**Calculated density, effective electron mass, mean nearest-neighbour distance and effective hole mass for crystals of space group Cmmm**

PBE calculations in VASP gave the density, effective electron mass, mean nearest-neighbour distance and effective hole mass listed here for 9 crystals of space group Cmmm.

| crystal | density (g/cm³) | electron mass (mₑ) | mean nearest-neighbour distance (Å) | hole mass (mₑ) |
|---|---|---|---|---|
| HfSi3O8 | 5.88 | 0.7 | 1.825 | 1.71 |
| HfSi2SnO8 | 6.47 | 0.4 | 1.857 | 1.59 |
| NbAlO4 | 4.81 | 0.9 | 1.959 | 1.71 |
| LaNbO4 | 5.47 | 0.8 | 2.062 | 1.35 |
| HfSn3O8 | 7.24 | 0.3 | 2.091 | 1.63 |
| Y2ScTaO7 | 5.87 | 0.8 | 2.099 | 1.61 |
| Ba3Ti2SnO9 | 6.25 | 2.4 | 2.175 | 1.21 |
| BaSrZr2O6 | 5.65 | 0.5 | 2.244 | 1.27 |
| Li4BrCl3 | 2.47 | 0.5 | 2.597 | 0.91 |

Where the effective hole mass was larger, the mean nearest-neighbour distance was mostly smaller. HfSn3O8 and HfSi2SnO8 did not fit the tendency. HfSn3O8 had the larger effective hole mass, 1.63 mₑ against 1.59 mₑ, and still the larger mean nearest-neighbour distance, 2.091 Å against 1.857 Å. The tendency also failed for Y2ScTaO7 compared with LaNbO4: the effective hole mass was 1.61 mₑ for Y2ScTaO7 and 1.35 mₑ for LaNbO4, so Y2ScTaO7 had the larger effective hole mass, but the mean nearest-neighbour distance of Y2ScTaO7 (2.099 Å) was larger than that of LaNbO4 (2.062 Å).